The table below covers 11 point defects in crystals that contain zinc. The outward shift of the neighbours and maximum atomic spin moment in it were calculated with PBE, using VASP 6.6.1.

```
crystal	crystal structure	defect	mean outward shift of neighbours (Å)	max. spin moment of an atom (μB)
Mg3Zn4CdO8	Pm	Mg vacancy (site 2 of 3), cell of 31 atoms	0.3	0.255
Mg3Zn4O7	R3m	Mg vacancy (site 1 of 3), cell of 41 atoms	0.3	0.328
Mg2Zn2CdO5	R3m	Mg vacancy (site 1 of 2), cell of 29 atoms	0.3	0.355
Mg3ZnO4	P-42m	Zn vacancy, −1% biaxial strain in the (001) plane, cell of 31 atoms	0.3	0.304
MgZn3O4	P-43m	Mg vacancy, cell of 31 atoms	0.2	0.240
MgZn2O3	Cmc2_1	Zn vacancy (site 1 of 2), cell of 23 atoms	0.2	0.355
MgZnO2	R-3m	Zn vacancy, cell of 27 atoms	0.1	0.140
ZnSnO3	R-3	Zn vacancy, cell of 39 atoms	0.1	0.157
ZnSiO3	Imm2	Zn vacancy, cell of 29 atoms	0.1	0.267
InGaZnO4	R3m	Zn-on-In antisite, cell of 28 atoms	0.0	0.115
Zn2SiGeN4	Pc	N vacancy (site 2 of 4), cell of 31 atoms	0.0	0.141
```

A crystal with a larger maximum atomic spin moment here usually also has a larger outward shift of the neighbours, though it isn't a strict rule. Against the trend, the Zn vacancy in MgZn2O3 has a larger maximum atomic spin moment than the Mg vacancy in Mg3Zn4CdO8, 0.355 μB against 0.255 μB, and an outward shift of the neighbours that is smaller, 0.2 Å against 0.3 Å. We can write down one more exception with the Zn vacancy in ZnSiO3 and the Mg vacancy in MgZn3O4. The maximum atomic spin moment is larger for the Zn vacancy in ZnSiO3, 0.267 μB compared with 0.240 μB for the Mg vacancy in MgZn3O4. For outward shift of the neighbours, though, the value of the Zn vacancy in ZnSiO3, 0.1 Å, is smaller than the value of the Mg vacancy in MgZn3O4, 0.2 Å. Averaged over the 7 crystals that contain magnesium, the maximum atomic spin moment is 0.282 μB, while the others come to 0.170 μB.